Calculated band gap, lattice parameter a and maximum zone-centre phonon frequency without LO shift of crystals of space group Pmm2 that contain arsenic

Below are band gap, lattice parameter a and maximum zone-centre phonon frequency without LO shift of 7 crystals of space group Pmm2 that contain arsenic, all computed with PBEsol in Quantum ESPRESSO.

| crystal | band gap (eV) | a (Å) | max. phonon at Γ, no LO shift (cm⁻¹) |
|---|---|---|---|
| SrHgAsBr | 0.000 | 4.6825 | 217.3 |
| In4SbAs2P | 0.000 | 4.3450 | 301.2 |
| NbCd2SbAs4 | 0.000 | 4.2493 | 290.7 |
| TaCd2SbAs4 | 0.000 | 4.2355 | 267.0 |
| Mg3AsP | 1.179 | 4.2308 | 363.1 |
| VCd2SbAs4 | 0.000 | 4.1848 | 346.8 |
| B3AsP2 | 0.996 | 3.2565 | 794.7 |

Of all entries, B3AsP2 has the highest maximum zone-centre phonon frequency without LO shift (794.7 cm⁻¹) and SrHgAsBr the lowest (217.3 cm⁻¹). The maximum zone-centre phonon frequency without LO shift is mostly lower where the lattice parameter a is larger. In4SbAs2P and TaCd2SbAs4 break the pattern. The lattice parameter a of In4SbAs2P is larger (4.3450 Å against 4.2355 Å), but its maximum zone-centre phonon frequency without LO shift is higher (301.2 cm⁻¹ against 267.0 cm⁻¹). Maximum zone-centre phonon frequency without LO shift falls at each step down the group: VCd2SbAs4 346.8 cm⁻¹, NbCd2SbAs4 290.7 cm⁻¹, TaCd2SbAs4 267.0 cm⁻¹. The 3 entries that contain phosphorus average 486.3 cm⁻¹ in maximum zone-centre phonon frequency without LO shift, against 280.4 cm⁻¹ for all other entries.